Calculated values of volume per atom, density of states near the Fermi level and density for 13 crystals that contain gold are collected in the table. The calculations used LAK in VASP. The mean atomic mass is not a result of the calculations but follows directly from the formula.

```
crystal               mean atomic mass (u)  volume per atom (Å³)  DOS within 0.2 eV of the Fermi level (states/eV per atom)  density (g/cm³)
Mg5Au (R32)                           53.1                  20.1                                                       0.26              4.4
HfAu2 (I4/mmm)                       190.8                  19.1                                                       0.53             16.6
NbAu2 (P6/mmm)                       162.3                  18.1                                                       0.29             14.9
Cu3Au3Sn2 (R-3m)                     127.4                  18.0                                                       0.26             11.8
Ga2Au (antifluorite)                 112.1                  20.0                                                       0.31              9.3
Li2AuSb (F-43m)                       83.2                  18.4                                                       0.06              7.5
AlAu2 (I4/mmm)                       140.3                  17.2                                                       0.22             13.5
Al2Au (antifluorite)                  83.6                  18.3                                                       0.29              7.6
SrAu2Si2 (I4/mmm)                    107.5                  20.5                                                       0.29              8.7
InAu6Sn (P4/mmm)                     176.9                  20.5                                                       0.33             14.3
MgAu (CsCl type)                     110.6                  18.2                                                       0.26             10.1
InNiAu2Sn (P3m1)                     137.2                  21.4                                                       0.41             10.6
AlAuTe2 (P-3m1)                      119.8                  26.0                                                       0.34              7.7
```

A tendency is clear: where the density is higher, the mean atomic mass is mostly higher too. MgAu runs against this: its density is higher than that of AlAuTe2 (10.1 g/cm³ against 7.7 g/cm³), yet its mean atomic mass, 110.6 u, is lower than the 119.8 u of AlAuTe2. The volume per atom explains it. For AlAuTe2 it is 26.0 Å³, for MgAu only 18.2 Å³. With density given by mean atomic mass over volume per atom, the extra room in AlAuTe2 makes it the less dense crystal even though its atoms are heavier. Looking at the density alone, the range runs from 4.4 g/cm³ for Mg5Au to 16.6 g/cm³ for HfAu2.